## Density of states near the Fermi level and substitution energy of point defects in crystals that contain germanium, a worked exercise

The table below lists the density of states near the Fermi level and substitution energy of 10 point defects in crystals that contain germanium, all calculated with PBE in SIESTA.

| crystal | crystal structure | defect | DOS within 0.4 eV of the Fermi level (states/eV per atom) | substitution energy (eV) |
|---|---|---|---|---|
| Ge3C | P3m1 | B-doped, cell of 36 atoms | 0.2 | -1.9 |
| ScFeGe | P-62m | Ru-doped, cell of 27 atoms | 0.8 | -0.6 |
| Ge5Sn | P3m1 | Ga-doped, cell of 24 atoms | 0.1 | -0.2 |
| CoNiSi3Ge | R3m | Pt-doped, cell of 24 atoms | 0.2 | -0.1 |
| SiGe4C | P3m1 | Ga-doped, cell of 24 atoms | 0.1 | 0.1 |
| Ge2Sn3C | P3m1 | Sb-doped, cell of 24 atoms | 0.2 | 0.2 |
| Si5GeC4 | Imm2 | P-doped, cell of 30 atoms | 0.1 | 1.0 |
| Ta2SiGe | Imm2 | Sb-doped, cell of 32 atoms | 0.4 | 1.6 |
| LiGeB4 | Pmmm | Pb-doped, cell of 24 atoms | 0.3 | 2.2 |
| Si2GeC | P3m1 | Bi-doped, cell of 36 atoms | 0.3 | 2.6 |

The density of states near the Fermi level does not follow the substitution energy in any obvious way here. The highest substitution energy in the table belongs to Bi-doped Si2GeC, at 2.6 eV, and the lowest to B-doped Ge3C, at -1.9 eV.

All defects are taken as neutral, with energies referred to atoms exchanged with the pure elements.